Using SevenNet-l3i5 in SevenNet, the shear modulus and lattice parameter a were calculated for 6 crystals of space group P-42m that contain nitrogen, and the results are tabulated below. The mean atomic mass is fixed by the formula and does not depend on the calculations. Not all of these crystals need be makeable, as calculations of this kind do not show that, and some exist only on paper.

```json
[
  {"crystal": "Ga2InSbN4", "shear modulus (GPa)": 34.2, "a (Å)": 4.81, "mean atomic mass (u)": 54},
  {"crystal": "Sc3In5N8", "shear modulus (GPa)": 43.6, "a (Å)": 5.00, "mean atomic mass (u)": 51},
  {"crystal": "YAlGa2N4", "shear modulus (GPa)": 51.9, "a (Å)": 4.76, "mean atomic mass (u)": 39},
  {"crystal": "YAl2GaN4", "shear modulus (GPa)": 52.8, "a (Å)": 4.64, "mean atomic mass (u)": 34},
  {"crystal": "ScAlGa2N4", "shear modulus (GPa)": 70.1, "a (Å)": 4.63, "mean atomic mass (u)": 33},
  {"crystal": "ScAl2GaN4", "shear modulus (GPa)": 73.8, "a (Å)": 4.55, "mean atomic mass (u)": 28}
]
```

There are no exceptions: the ranking by mean atomic mass is the ranking by shear modulus turned upside down.